The table lists the maximum gap near the Fermi level and outward shift of the neighbours of 9 point defects in crystals that contain bismuth, calculated with r2SCAN+D3(BJ) in VASP.

| crystal | crystal structure | defect | max. gap near the Fermi level (eV) | mean outward shift of neighbours (Å) |
|---|---|---|---|---|
| BiClO | P4/nmm | O vacancy, cell of 23 atoms | 2.078 | -0.025 |
| NaBiAsBr | R3m | Br vacancy, cell of 27 atoms | 0.519 | 0.134 |
| BiBrO | P4/nmm | Bi vacancy, cell of 23 atoms | 2.768 | 0.244 |
| BiC2O3 | C2/m | O vacancy (1-fold site), cell of 35 atoms | 1.856 | -0.269 |
| BiSeI | Pnma | I vacancy, cell of 23 atoms | 1.272 | -0.116 |
| BiSb3Te3Se3 | Cm | Sb vacancy (next to 4 Se and 2 Te), cell of 29 atoms | 0.495 | 0.099 |
| BiTeI | P3m1 | I-on-Te antisite, cell of 27 atoms | 1.517 | 0.111 |
| Bi3SbTe4S2 | R3m | Te vacancy (next to 6 Bi), cell of 29 atoms | 0.466 | -0.104 |
| BiSbTeSe2 | R3m | Sb-on-Te antisite, cell of 35 atoms | 0.844 | -0.073 |

Within this set, the maximum gap near the Fermi level shows no consistent dependence on the outward shift of the neighbours. Among the crystals listed, the Bi vacancy in BiBrO has the largest outward shift of the neighbours (0.244 Å) and the O vacancy in BiC2O3 the smallest (-0.269 Å).